Summary of minimum optical phonon frequency, mean nearest-neighbour distance, maximum zone-centre phonon frequency without LO shift and density for crystals of space group P6_3/mmc

Below are 7 crystals of space group P6_3/mmc. Their minimum optical phonon frequency, mean nearest-neighbour distance, maximum zone-centre phonon frequency without LO shift and density were calculated using PBEsol as implemented in GPAW 26.7.0.

| crystal | min. optical phonon at Γ (cm⁻¹) | mean nearest-neighbour distance (Å) | max. phonon at Γ, no LO shift (cm⁻¹) | density (g/cm³) |
|---|---|---|---|---|
| Ba | 21.9 | 4.36 | 76.55 | 3.871 |
| Na3Bi | 33.0 | 3.16 | 183.96 | 3.782 |
| Na2CdSn | 33.5 | 3.07 | 172.71 | 4.327 |
| BaLiAs | 62.6 | 2.92 | 345.48 | 4.555 |
| Al3Sn | 41.1 | 2.91 | 239.25 | 4.352 |
| Ta2Al3Ir | 53.5 | 2.63 | 546.98 | 11.586 |
| TaC | 175.8 | 2.13 | 713.35 | 12.415 |

The highest density belongs to TaC (12.415 g/cm³), the lowest density to Na3Bi (3.782 g/cm³). Crystals with a larger mean nearest-neighbour distance tend to have a lower density. One exception is Ba, whose mean nearest-neighbour distance of 4.36 Å is larger than the 3.16 Å of Na3Bi, whilst its density, 3.871 g/cm³, is higher than 3.782 g/cm³.